Calculations with revPBE, carried out in GPAW, gave the work function and maximum atomic spin moment of 6 single layers shown in the table. All crystal structures had been relaxed with PBEsol before these calculations.

| crystal | work function (eV) | max. spin moment of an atom (μB) |
|---|---|---|
| ZrTiVS6 | 5.6 | 0.860 |
| HfTiVS6 | 5.7 | 0.903 |
| ZrVS4 | 5.7 | 0.951 |
| Fe2TeSe | 4.3 | 1.883 |
| VCrCl6 | 5.8 | 2.728 |
| VCrI6 | 5.1 | 2.822 |

No clear relation between the maximum atomic spin moment and the work function was found in this table. Of the crystals in the table, VCrCl6 had the largest work function (5.8 eV) and Fe2TeSe the smallest work function (4.3 eV). A mean work function of 5.7 eV was found for the 3 crystals that contain sulfur, against 5.1 eV for the others.